The 6 crystals of space group P4/mmm that contain antimony in the table below are compared by their density, lattice parameter a and density of states near the Fermi level. Every entry is a calculated value, obtained with PBE as implemented in the unnamed code.

```
crystal,density (g/cm³),a (Å),DOS within 0.2 eV of the Fermi level (states/eV per atom)
Ba2TaSbO6,7.20,4.237,0.1
Li2MgSb,3.37,4.268,0.2
Ba2VSbO6,6.54,4.082,0.3
ZrZn4Sb2As2,6.00,4.012,0.3
MgZn3Sb2S,4.76,5.685,0.4
Pt5PbSb,16.40,4.007,0.7
```

Among these crystals, MgZn3Sb2S has the largest lattice parameter a, at 5.685 Å, and Pt5PbSb the smallest, at 4.007 Å. Where the lattice parameter a is larger, the density is generally lower. The trend fails for Ba2TaSbO6 against ZrZn4Sb2As2: Ba2TaSbO6 leads in lattice parameter a (4.237 Å against 4.012 Å), but its density is higher (7.20 g/cm³ against 6.00 g/cm³). Although their lattice parameters a are almost equal (4.012 Å for ZrZn4Sb2As2, 4.007 Å for Pt5PbSb), the two differ markedly in density, at 6.00 g/cm³ and 16.40 g/cm³.